### Band gap, ionisation energy and electron affinity of films with (11-20) faces

The table below gives the band gap, ionisation energy and electron affinity for 9 films with (11-20) faces. All numbers come from PBE calculations run in CP2K. The atomic positions and cells were relaxed with PBEsol beforehand.

```
crystal          crystal structure    film  band gap (eV)  ionisation energy (eV)  electron affinity (eV)
Si2PbC3(11-20)                P3m1   9.9 Å            0.5                   4.237                     3.8
GeSnTe2(11-20)                 R3m   4.3 Å            0.4                   4.022                     3.7
CdPbSeS(11-20)                 R3m  10.4 Å            1.5                   5.168                     3.6
In2SbP(11-20)                 P3m1   6.6 Å            0.7                   4.996                     4.3
MgAlInO4(11-20)                R3m   8.2 Å            1.9                   5.835                     3.9
Pb3TeSeS(11-20)               P3m1  10.9 Å            0.6                   4.504                     3.9
Mg4SiGe(11-20)                R-3m   9.0 Å            0.5                   3.847                     3.4
AlAgS2(11-20)                 P3m1  12.2 Å            1.5                   5.881                     4.4
Zn4CdSe5(11-20)                R3m   8.1 Å            1.9                   5.610                     3.7
```

When the ionisation energy is higher, the band gap is usually larger too. One exception can be seen when AlAgS2(11-20) is compared with Zn4CdSe5(11-20). AlAgS2(11-20) has the higher ionisation energy, 5.881 eV against 5.610 eV. But its band gap is smaller, 1.5 eV against 1.9 eV.